### Elastic constant C11 and shear modulus computed for a set of crystals of three elements

This table holds the elastic constant C11 and shear modulus for 6 crystals of three elements. None of it is measured: the numbers were computed with MACE-MPA-0, using MACE.

| crystal | structure | C11 (GPa) | shear modulus (GPa) |
|---|---|---|---|
| AlSbO4 | I-4 | 43 | 12.02 |
| In5B2Sb7 | R3m | 67 | 16.68 |
| Ag3SbO4 | P-43n | 94 | 8.42 |
| Th2AlH4 | I4/mcm | 161 | 59.68 |
| Ta2VN3 | P-6 | 330 | 68.07 |
| CrWN | P4/nmm | 461 | 73.19 |

No crystal in the table has a shear modulus above that of CrWN (73.19 GPa) or below that of Ag3SbO4 (8.42 GPa). The shear modulus and the elastic constant C11 mostly rise together here, with a few crystals out of step. An exception to watch for is AlSbO4. Its shear modulus of 12.02 GPa is above the 8.42 GPa of Ag3SbO4, and still its elastic constant C11 (43 GPa) is lower than that of Ag3SbO4 (94 GPa). If we take only the 3 crystals that contain antimony, the shear modulus averages 12.37 GPa. Over the remaining crystals it averages 66.98 GPa.